Cadmium-doped crystals: calculated maximum gap near the Fermi level and maximum atomic spin moment

The table gives the maximum gap near the Fermi level and maximum atomic spin moment calculated for 10 cadmium-doped crystals. The calculations were performed with SIESTA 5.4.2 at the PBE level. The crystal structures had been relaxed beforehand with PBEsol.

```
crystal    crystal structure                      defect  max. gap near the Fermi level (eV)  max. spin moment of an atom (μB)
NiO                     R-3m  Cd-doped, cell of 28 atoms                                 0.8                               1.4
LaAlO3                  R-3c  Cd-doped, cell of 40 atoms                                 4.1                               0.1
AlGaO3                  C2/m  Cd-doped, cell of 30 atoms                                 2.8                               0.1
InGaZnO4                 R3m  Cd-doped, cell of 28 atoms                                 1.1                               0.2
KFeSe2                  C2/c  Cd-doped, cell of 32 atoms                                 0.3                               3.0
AlInO3                   R32  Cd-doped, cell of 40 atoms                                 2.3                               0.1
Ba2CuClO2               R-3m  Cd-doped, cell of 24 atoms                                 1.3                               0.3
AlGa2InO6                 R3  Cd-doped, cell of 40 atoms                                 2.5                               0.1
LaFeBi2O6                 R3  Cd-doped, cell of 30 atoms                                 0.6                               4.0
AlGaIn2O6              P-6m2  Cd-doped, cell of 30 atoms                                 1.7                               0.1
```

On the whole, crystals with a larger maximum atomic spin moment are found to have a smaller maximum gap near the Fermi level. An exception is found for Cd-doped Ba2CuClO2 and Cd-doped InGaZnO4. The maximum atomic spin moment of Cd-doped Ba2CuClO2 is larger (0.3 μB against 0.2 μB), yet its maximum gap near the Fermi level is larger (1.3 eV against 1.1 eV). The mean maximum gap near the Fermi level amounts to 2.7 eV for the 5 crystals that contain aluminium and to 0.8 eV for the others.